Computed values of the density and volume per atom are given for 10 crystals that contain oxygen. We used PET-OMat-S within UPET 0.3.1.

```
crystal           density (g/cm³)  volume per atom (Å³)
Ag2PdO2 (Immm)                8.2                 14.31
SrMnFeBiO6 (R3)               6.9                 12.11
YNiO3 (Pnma)                  5.9                 10.95
Cu4SeSO2 (P2)                 5.6                 14.77
WMoO6 (P4/n)                  5.5                 14.11
Ti2NbMoO8 (C222)              4.4                 12.89
GaPO4 (Pnma)                  4.1                 11.04
MgZnO2 (I-42d)                4.1                 12.31
LiYO2 (P2_1/c)                4.0                 13.15
V2InTlO6 (R3)                 3.4                 25.41
```

The table gives no clear link between the density and the volume per atom. Each density is computed from the mean atomic mass and the volume per atom. The mass, in u, is divided by the volume, in Å³. Multiplication by 1.6605 then yields g/cm³. Ag2PdO2 has the highest density in the table, at 8.2 g/cm³. V2InTlO6 has the lowest, at 3.4 g/cm³.